Table of elastic constant C11, Poisson's ratio and Young's modulus for crystals of space group P3m1

The elastic constant C11, Poisson's ratio and Young's modulus in this table come from PET-OMat-S calculations in UPET 0.3.1 and cover 10 crystals of space group P3m1.

```
crystal      C11 (GPa)  Poisson's ratio  Young's modulus (GPa)
YAuSe2           64.10            0.344                   27.0
ZnCd3Te4         55.33            0.322                   38.3
Cd4Hg2Se3S3      68.27            0.353                   41.7
Ge2SnTe2Se       66.60            0.256                   43.3
CdCo2O3         149.91            0.399                   67.9
ScIn2N3         208.89            0.317                  138.1
TiCo6Si3Sn3     244.77            0.297                  194.3
CoNiPd          314.24            0.305                  212.5
Co2NiRu         357.14            0.290                  257.5
CrMoCN          471.31            0.234                  482.9
```

- The highest elastic constant C11 in the table belongs to CrMoCN (471.31 GPa), the lowest to ZnCd3Te4 (55.33 GPa).
- On the whole, elastic constant C11 rises with Young's modulus in this table, with some exceptions.
- ZnCd3Te4 does not fit the trend. Compared with YAuSe2, its Young's modulus is higher (38.3 GPa against 27.0 GPa), while its elastic constant C11 is lower (55.33 GPa against 64.10 GPa).
- Mean elastic constant C11: 66.32 GPa for the 3 crystals that contain selenium, 257.37 GPa for all others.